# Mean nearest-neighbour distance and formation energy of crystals that contain antimony

We calculate the mean nearest-neighbour distance and formation energy of 8 crystals that contain antimony with PBE+D3(BJ), running VASP, and collect the results in this table. The formula alone fixes the mean atomic mass, so this column is not a calculated result.

| crystal | mean nearest-neighbour distance (Å) | formation energy (eV/atom) | mean atomic mass (u) |
|---|---|---|---|
| BiSb2AsTe5Se (Cm) | 2.911 | −0.11 | 124.4 |
| GaSb3Te4Se2 (Cm) | 2.855 | −0.19 | 110.3 |
| LaSbTe4 (P-6m2) | 3.130 | −0.43 | 128.5 |
| SbAsS3 (Pmn2_1) | 2.411 | −0.28 | 58.6 |
| Ga4Sb3As (P-43m) | 2.561 | −0.14 | 89.9 |
| B5Sb3N8 (P3m1) | 1.783 | 0.13 | 33.2 |
| Mg2SbTe2 (P6_3/mmc) | 2.864 | −0.28 | 85.1 |
| ScGeSbSe4 (R3m) | 2.672 | −0.47 | 79.3 |

A larger mean nearest-neighbour distance generally goes with a higher mean atomic mass in this table. Mg2SbTe2 breaks the pattern relative to GaSb3Te4Se2. Its mean nearest-neighbour distance is larger (2.864 Å against 2.855 Å), while its mean atomic mass is lower (85.1 u against 110.3 u).